Calculations were carried out with GPAW with local orbitals at the PBE level for 8 films with (100) faces that contain arsenic. The minimum direct gap and ionisation energy obtained are listed below.

| crystal | crystal structure | film | minimum direct gap (eV) | ionisation energy (eV) |
|---|---|---|---|---|
| Li3Be5Ag2As5(100) | – | 9 Å, Ag at the surface | 0.54 | 4.55 |
| TiSnAs2Te2(100) | Imm2 | 3.6 Å | 0.68 | 4.76 |
| Ga5Sb4As(100) | Imm2 | 8.7 Å | 0.86 | 4.48 |
| Ga5Sb2As3(100) | C2 | 9.4 Å | 0.89 | 4.42 |
| InAuAsCl(100) | Pmn2_1 | 4.1 Å | 1.17 | 5.43 |
| Al2GaAs3(100) | – | 10 Å, As at the surface | 1.24 | 5.09 |
| AlIn2AsP2(100) | Imm2 | 8.3 Å | 1.53 | 5.26 |
| LiBeAs(100) | – | 9 Å, Li at the surface | 1.61 | 4.13 |

From the values obtained, no clear connection between the ionisation energy and the minimum direct gap is found. Among the crystals listed, the ionisation energy is highest for InAuAsCl(100), at 5.43 eV, and lowest for LiBeAs(100), at 4.13 eV.